Using PET-MAD-S 1.6 as implemented in UPET, the density, formation energy and volume per atom were computed for 16 crystals of space group P4/nmm. The table summarizes these values. The mean atomic mass is not a result of the calculations. It follows directly from the chemical formula.

```
crystal   density (g/cm³)  formation energy (eV/atom)  mean atomic mass (u)  volume per atom (Å³)
BaIF                  5.4                       −3.31                    94                 29.24
YTeF                  6.3                       −2.85                    79                 20.77
RbLiSe                3.6                       −1.39                    57                 26.57
CsRbSCl6              3.0                       −1.24                    51                 28.84
TaVN                 11.8                       −1.01                    82                 11.55
TaMoN                13.0                       −0.89                    97                 12.38
CaCuAs                5.1                       −0.87                    60                 19.41
LaRuSi                6.9                       −0.83                    89                 21.52
Pb2SeS                7.7                       −0.69                   131                 28.16
NbSiAs                6.7                       −0.64                    65                 16.25
Ag2BrCl               6.0                       −0.59                    83                 22.93
Cd2TeSe               7.0                       −0.52                   108                 25.77
LaCu2Sn2              7.8                       −0.49                   101                 21.33
Sn2SeS                5.3                       −0.43                    87                 27.37
SrRuN2                6.2                       −0.27                    54                 14.50
Ge2SeS                4.7                       −0.17                    64                 22.44
```

Of all the entries, BaIF shows the lowest formation energy and Ge2SeS the highest, with values of −3.31 eV/atom and −0.17 eV/atom respectively. No clear connection between the volume per atom and the formation energy can be seen among these crystals. Although BaIF and CsRbSCl6 are almost equal in volume per atom, at 29.24 Å³ and 28.84 Å³, their formation energy differs markedly: −3.31 eV/atom against −1.24 eV/atom. In the series Ge2SeS −0.17 eV/atom, Sn2SeS −0.43 eV/atom, Pb2SeS −0.69 eV/atom, only one element changes, moving down a group of the periodic table, and the formation energy falls at each step.